**Computed volume per atom and density of crystals of space group R-3m that contain chlorine**

Here 19 crystals of space group R-3m that contain chlorine are listed with volume per atom and density. These values were calculated in the unnamed plane-wave code with PBE. Unlike the other columns, the mean atomic mass follows directly from the formula.

```
crystal  volume per atom (Å³)  density (g/cm³)  mean atomic mass (u)
Cl                       47.4              1.2                    35
KCl2                     31.2              2.0                    37
Si2Cl                    23.9              2.1                    31
TaAlCl6                  37.6              2.3                    53
Al3Cl                    20.4              2.4                    29
Al2Cl2F                  19.4              2.5                    29
Al2HCl                   15.2              2.5                    23
K2ICl                    39.0              2.6                    60
SiCl                     19.2              2.7                    32
Mg2NCl                   14.3              2.8                    25
Cs2Cl                    56.6              2.9                   100
Rb2BrCl                  40.3              2.9                    72
Sr2FeCl                  28.6              3.9                    67
SnCl                     25.3              5.0                    77
Cu2BrCl                  18.4              5.5                    61
MoCl                     19.0              5.7                    66
Ag2BrCl                  23.5              5.9                    83
WCl                      21.9              8.3                   110
W2Cl                     17.9             12.4                   134
```

- The mean atomic mass and the density tend to rise together in this table.
- One exception is KCl2. Its mean atomic mass of 37 u exceeds the 25 u of Mg2NCl. Its density, 2.0 g/cm³, is nevertheless lower than the 2.8 g/cm³ of Mg2NCl.
- KCl2 is less dense than Mg2NCl despite its heavier atoms. The reason is the volume per atom. It is 31.2 Å³ for KCl2 and 14.3 Å³ for Mg2NCl. Density equals the mean atomic mass divided by this volume.